The table below lists the change in volume per atom, gap between filled and empty levels and distance to the site's neighbours of 8 arsenic-doped crystals that contain carbon, which I calculated with r2SCAN in the unnamed plane-wave code.

\begin{tabular}{lrrrrr}
\hline
crystal & crystal structure & defect & change in volume (\%) & gap between filled and empty levels (eV) & mean distance to neighbours (Å) \\
\hline
NiCN2 & Cmcm & As-doped, cell of 32 atoms & 5.9 & 0.83 & 1.733 \\
MgCN2 & R-3m & As-doped, cell of 64 atoms & 3.6 & 3.44 & 1.710 \\
C & P6\_3/mmc & As-doped, cell of 72 atoms & 2.6 & 0.00 & 1.773 \\
Si3SnC4 & P3m1 & As-doped, −1.5\% biaxial strain in the (0001) plane, cell of 32 atoms & 1.9 & 0.00 & 2.225 \\
SiC & P6\_3mc & As-doped, cell of 32 atoms & 0.9 & 0.00 & 1.940 \\
Si14GeC & P-42m & As-doped, cell of 32 atoms & 0.5 & 0.00 & 2.226 \\
Si2Ge2SnC & P3m1 & As-doped, −2\% biaxial strain in the (0001) plane, cell of 24 atoms & 0.4 & 0.00 & 2.366 \\
Ge3C5 & P-43m & As-doped, cell of 64 atoms & 0.2 & 0.00 & 1.943 \\
\hline
\end{tabular}

As-doped NiCN2 has the largest change in volume per atom in the table, 5.9 %, and As-doped Ge3C5 has the smallest change in volume per atom, 0.2 %. As a rule in this table, a larger distance to the site's neighbours goes together with a smaller change in volume per atom. I note As-doped Si14GeC against As-doped Ge3C5 as an exception: the distance to the site's neighbours is 2.226 Å vs. 1.943 Å, so the distance to the site's neighbours of As-doped Si14GeC is larger, while its change in volume per atom, 0.5 %, is larger than the 0.2 % I get for As-doped Ge3C5.